Here we list ionisation energy, band gap and electron affinity for 6 sheets that contain sulfur. The calculations used AM05 and were run in SIESTA. Structure relaxation was done with PBEsol prior to the calculations listed here.

| crystal | ionisation energy (eV) | band gap (eV) | electron affinity (eV) |
|---|---|---|---|
| GaSbS3 | 5.79 | 1.181 | 4.6 |
| InSbS3 | 5.93 | 1.429 | 4.5 |
| YSbS3 | 6.02 | 1.815 | 4.2 |
| BiSbS3 | 6.11 | 1.111 | 5.0 |
| ZrHfSe2S2 | 5.75 | 0.431 | 5.3 |
| ScSbS3 | 5.93 | 1.688 | 4.2 |

YSbS3 has the largest band gap in the table, 1.815 eV. ZrHfSe2S2 has the smallest band gap, 0.431 eV. The table shows a trend. Where the electron affinity is larger, the band gap is mostly smaller.